Using Tersoff in LAMMPS, maximum shift of a host atom and outward shift of the neighbours were calculated for 18 point defects in crystals that contain germanium, and the table gives the results.

```
crystal,crystal structure,defect,max. shift of a host atom (Å),mean outward shift of neighbours (Å)
Si5Ge,P3m1,"Si vacancy (site 4 of 10), cell of 47 atoms",0.76,0.64
Si3Ge2,Imm2,"Si vacancy (site 3 of 6), cell of 29 atoms",0.25,0.19
Si3Ge,P3m1,"Si vacancy (next to 1 Ge and 3 Si), −1.5% biaxial strain in the (0001) plane, cell of 35 atoms",0.21,0.19
Si5Ge3,C2/c,"Ge vacancy (next to 1 Ge and 3 Si), cell of 31 atoms",0.21,0.18
Si11Ge3,R3m,"Si vacancy (site 7 of 11), cell of 41 atoms",0.25,0.14
SiGe15,P3m1,"Ge vacancy (site 3 of 15), cell of 47 atoms",0.14,0.13
SiGe11,Cm,"Ge vacancy (site 3 of 11), cell of 23 atoms",0.17,0.13
SiGe13,R3m,"Ge vacancy (site 10 of 13), cell of 41 atoms",0.13,0.12
SiGe6,C2/m,"Ge vacancy (site 2 of 6), cell of 41 atoms",0.12,0.10
Si13Ge3,Cm,"Ge vacancy (next to 3 Ge and 1 Si), cell of 31 atoms",0.19,0.09
Ge,P6_3/mmc,"Ge vacancy (site 2 of 2), −3% biaxial strain in the (0001) plane, cell of 31 atoms",0.10,0.07
Si5Ge2,R3m,"Ge-on-Si antisite (site 2 of 10), cell of 42 atoms",0.04,0.03
SiGe4,C2/m,"Ge-on-Si antisite, cell of 30 atoms",0.03,0.03
Si7Ge5,P3m1,"Ge-on-Si antisite (site 4 of 7), cell of 48 atoms",0.04,0.03
SiGe5,Imm2,"Ge-on-Si antisite, −0.75% biaxial strain in the (001) plane, cell of 54 atoms",0.03,0.03
SiGe2,P3m1,"Ge-on-Si antisite (site 1 of 2), cell of 24 atoms",0.03,0.03
Si2Ge,P-3m1,"Si-on-Ge antisite, +1% biaxial strain in the (0001) plane, cell of 24 atoms",0.04,-0.03
Si5Ge9,R3m,"Si-on-Ge antisite (site 7 of 9), cell of 42 atoms",0.04,-0.04
```

With 0.64 Å, the Si vacancy in Si5Ge has the largest outward shift of the neighbours in the table, while the Si-on-Ge antisite in Si5Ge9 has the smallest, -0.04 Å. In most cases, the maximum shift of a host atom is larger where the outward shift of the neighbours is larger. Compare the Ge-on-Si antisite in SiGe4 with the Si-on-Ge antisite in Si5Ge9: the Ge-on-Si antisite in SiGe4 has the larger outward shift of the neighbours, 0.03 Å against -0.04 Å, and still its maximum shift of a host atom (0.03 Å) is smaller than that of the Si-on-Ge antisite in Si5Ge9 (0.04 Å).